Computed transverse speed of sound and estimated Vickers hardness across crystals of space group Imm2 that contain carbon

Set: 8 crystals of space group Imm2 that contain carbon. Quantities: transverse speed of sound and estimated Vickers hardness. Source: PET-OMat-S calculations in UPET 0.3.1.

```
crystal    transverse speed of sound (km/s)  estimated Vickers hardness (GPa)
Ge2Sn5C3                                2.6                               6.5
GeSn3C2                                 2.7                               7.1
GeSn5C4                                 3.1                               9.2
SiGe8C                                  3.1                               7.4
Si2Ge2SnC                               3.4                               8.3
Si9C                                    5.2                              10.0
Si3C                                    5.4                              11.7
Si5GeC4                                 5.9                              19.1
```

Of all entries, Si5GeC4 shows the highest transverse speed of sound, 5.9 km/s. At the other end is Ge2Sn5C3, with 2.6 km/s. In most cases, where the estimated Vickers hardness is higher, the transverse speed of sound is higher. GeSn5C4 goes against this. Its estimated Vickers hardness is higher than that of Si2Ge2SnC (9.2 GPa against 8.3 GPa). Yet its transverse speed of sound is lower (3.1 km/s against 3.4 km/s). Among the 4 crystals that contain tin, the mean transverse speed of sound is 3.0 km/s. Among the others it is 4.9 km/s.